### Values of Young's modulus, density, lattice parameter c and density of states near the Fermi level for crystals of the WC type

The table lists 9 crystals of the WC type together with their Young's modulus, density, lattice parameter c and density of states near the Fermi level. All values were calculated with PBEsol in Quantum ESPRESSO.

```
crystal  Young's modulus (GPa)  density (g/cm³)  c (Å)  DOS within 0.2 eV of the Fermi level (states/eV per atom)
MoSb                     205.4            9.386  3.580                                                       0.48
TiSe                     221.0            6.385  3.357                                                       0.21
LiMg                      24.6            1.239  5.045                                                       0.49
TiS                      272.5            4.641  3.185                                                       0.19
HfSe                     212.1           11.385  3.597                                                       0.08
ZrSe                     200.2            7.281  3.599                                                       0.10
HfS                      255.9           10.505  3.410                                                       0.07
LiPd                     103.1            6.984  4.127                                                       0.32
WC                       717.9           15.792  2.829                                                       0.15
```

Most crystals with a higher Young's modulus have a smaller lattice parameter c. This is a tendency, not a strict rule. Not every pair fits. Compare HfSe (Young's modulus 212.1 GPa, lattice parameter c 3.597 Å) with MoSb (Young's modulus 205.4 GPa, lattice parameter c 3.580 Å). The Young's modulus is higher for HfSe, and yet the lattice parameter c is larger. The series TiSe 221.0 GPa, ZrSe 200.2 GPa, HfSe 212.1 GPa follows one element down its group. The Young's modulus does not rise or fall throughout.